Formation energy and volume per atom in a set of crystals of space group P4/mbm

This table presents the formation energy and volume per atom of 9 crystals of space group P4/mbm. The values were computed with PET-MAD-S 1.6 using UPET 0.3.1.

| crystal | formation energy (eV/atom) | volume per atom (Å³) |
|---|---|---|
| KBaI3 | −1.9814 | 54.333 |
| KSrI3 | −1.9624 | 48.255 |
| KCaI3 | −1.9168 | 43.605 |
| Ga2TeSe | −0.3631 | 26.561 |
| Tl3SiF7 | −2.7059 | 16.419 |
| Ga5W2 | 0.0451 | 15.880 |
| Al2Mo3 | 0.0076 | 15.192 |
| V2Ga5 | −0.2760 | 14.915 |
| Mo3C2 | 0.1681 | 10.911 |

Of all the entries, Mo3C2 shows the highest formation energy (0.1681 eV/atom) and Tl3SiF7 the lowest (−2.7059 eV/atom). As a rule, those crystals whose volume per atom is larger have a formation energy that is lower. Not every crystal fits. KSrI3 has a larger volume per atom than Tl3SiF7 (48.255 Å³ against 16.419 Å³), but a higher formation energy (−1.9624 eV/atom against −2.7059 eV/atom).